Below you'll find the effective electron mass and band gap of 7 crystals that contain chlorine. Everything was calculated in FLEUR at the LDA level. Before any of this, the crystal structures were relaxed using PBE. Just to be clear, the mean atomic mass comes from the formula, not from the calculations.

| crystal | mean atomic mass (u) | electron mass (mₑ) | band gap (eV) |
|---|---|---|---|
| Mg2PCl (P3m1) | 28.8 | 0.244 | 1.53 |
| Na6BrCl5 (Cmmm) | 32.9 | 0.368 | 4.40 |
| Na4AgCl5 (Immm) | 37.7 | 0.413 | 2.38 |
| CuCl (wurtzite) | 49.5 | 0.181 | 0.41 |
| NaSnBr2Cl (P4/mmm) | 67.4 | 0.100 | 0.41 |
| CdPb2Cl6 (I4/mmm) | 82.2 | 0.333 | 1.76 |
| CsPbBrCl2 (P4/mmm) | 98.2 | 0.222 | 1.71 |

There's a general trend here: the larger the band gap, the larger the effective electron mass, more or less. Na6BrCl5 and Na4AgCl5 don't follow the trend. The band gap of Na6BrCl5 is 4.40 eV, that of Na4AgCl5 2.38 eV, yet Na6BrCl5 has the smaller effective electron mass: 0.368 mₑ against 0.413 mₑ.

With LDA, calculated band gaps usually come out below the measured ones.